For 12 crystals with the rock-salt structure, the table gives the density and bulk modulus. These are calculated values, obtained with r2SCAN+SOC in the unnamed plane-wave code.

\begin{tabular}{lrr}
\hline
crystal & density (g/cm³) & bulk modulus (GPa) \\
\hline
WC & 15.6 & 382 \\
TaC & 14.4 & 340 \\
NbN & 8.3 & 325 \\
NbC & 7.7 & 312 \\
HfN & 13.8 & 284 \\
InN & 8.5 & 186 \\
InP & 5.8 & 86 \\
InAs & 6.9 & 72 \\
SnS & 5.1 & 59 \\
InSb & 6.9 & 54 \\
SnSe & 6.0 & 53 \\
SnTe & 6.3 & 44 \\
\hline
\end{tabular}

The bulk modulus and the density tend to move in the same direction here, so crystals with a higher bulk modulus generally have a higher density. The trend does not hold for InP and InSb. With 86 GPa against 54 GPa, InP has the higher bulk modulus, and still its density, at 5.8 g/cm³, is lower than that of InSb, at 6.9 g/cm³. The bulk modulus spans from 44 GPa for SnTe to 382 GPa for WC. Crystals that contain carbon, 3 in this table, average 345 GPa in bulk modulus, while the others average 129 GPa. Along InN 186 GPa, InP 86 GPa, InAs 72 GPa, InSb 54 GPa, where one element moves down its group and the rest stays the same, the bulk modulus goes down at every step.